**Calculated estimated Vickers hardness, mean nearest-neighbour distance and transverse speed of sound of crystals of space group Pm**

For 8 crystals of space group Pm, the estimated Vickers hardness, mean nearest-neighbour distance and transverse speed of sound were calculated with MACE-MPA-0, using MACE. The results are gathered in the table below.

| crystal | estimated Vickers hardness (GPa) | mean nearest-neighbour distance (Å) | transverse speed of sound (km/s) |
|---|---|---|---|
| Ga6As4PN | 5.1 | 2.30 | 2.593 |
| SiGeSn4N8 | 5.8 | 1.90 | 2.677 |
| Al3P2N | 7.1 | 2.11 | 4.251 |
| GaIn2Sb3 | 3.0 | 2.76 | 1.907 |
| AlGaIn3As2P3 | 4.3 | 2.51 | 2.524 |
| Al2Ga2Sb3As | 4.0 | 2.59 | 2.399 |
| GaIn5SbAs4P | 3.2 | 2.63 | 2.016 |
| GeSn2N4 | 5.4 | 1.95 | 2.542 |

- The transverse speed of sound of Al3P2N, 4.251 km/s, is the highest in the table, while that of GaIn2Sb3, 1.907 km/s, is the lowest.
- If we compare the estimated Vickers hardness with the transverse speed of sound, we see a general tendency for a higher estimated Vickers hardness to come with a higher transverse speed of sound.
- We should not read too much into this tendency. For GeSn2N4 the estimated Vickers hardness is 5.4 GPa and for Ga6As4PN it is 5.1 GPa, so GeSn2N4 has the higher estimated Vickers hardness. Its transverse speed of sound, however, is lower, at 2.542 km/s against 2.593 km/s.